For 12 crystals of space group I4/mmm, Young's modulus and longitudinal speed of sound were computed with PET-OMAD-S, using UPET 0.3.1, and are collected below.

| crystal | Young's modulus (GPa) | longitudinal speed of sound (km/s) |
|---|---|---|
| YSc2InN4 | 288.55 | 7.6 |
| BaCu2Se2 | 62.88 | 3.7 |
| Ca2As | 75.41 | 5.1 |
| Ti2NbN3 | 367.75 | 8.3 |
| Ca2Bi | 57.16 | 3.6 |
| Ca2Sb | 64.13 | 4.4 |
| SnPb4Te5 | 52.82 | 2.9 |
| NbNi3 | 256.01 | 6.0 |
| CsK3I2Cl2 | 17.24 | 2.8 |
| LaNi2Si2 | 149.60 | 5.5 |
| YNi2Si2 | 175.28 | 6.2 |
| Sr2ZnN2 | 94.56 | 5.0 |

As a rule, though with exceptions, the longitudinal speed of sound is higher in crystals whose Young's modulus is higher. Not every pair follows the tendency. The Young's modulus of NbNi3 is higher than that of YNi2Si2 (256.01 GPa versus 175.28 GPa), while its longitudinal speed of sound of 6.0 km/s is lower than the 6.2 km/s of YNi2Si2. Looking down the longitudinal speed of sound column, the values run from 2.8 km/s for CsK3I2Cl2 to 8.3 km/s for Ti2NbN3. Down one group of the periodic table: Ca2As 5.1 km/s, Ca2Sb 4.4 km/s, Ca2Bi 3.6 km/s. The longitudinal speed of sound goes down with each step. Mean longitudinal speed of sound: 7.0 km/s for the 3 crystals that contain nitrogen, 4.5 km/s for all others.